# Computed density of states near the Fermi level and work function of films that contain aluminium

The density of states near the Fermi level and work function given here for 6 films that contain aluminium were obtained by calculation, using PBE+D3(BJ) as implemented in VASP. The geometries were not relaxed with the method used for the values here, but with PBEsol.

```
crystal,crystal structure,film,DOS within 0.2 eV of the Fermi level (states/eV per atom),work function (eV)
Li5Al4(10-10),P-3m1,3.8 Å,0.4,2.5
Ba3Al2Si2(100),Immm,10.6 Å,0.9,3.0
Li2AlGa2As(11-20),P3m1,8.5 Å,0.2,3.8
Al2Sn(0001),P6_222,13.0 Å,0.5,4.0
ZnAl4Cu(100),I422,12.2 Å,0.4,4.3
Al2Cu3(001),C2/m,4.2 Å,0.5,4.4
```

Al2Cu3(001) has the largest work function in this set, 4.4 eV, while Li5Al4(10-10) has the smallest, 2.5 eV. Knowing the density of states near the Fermi level of a crystal in this set does not tell you much about its work function.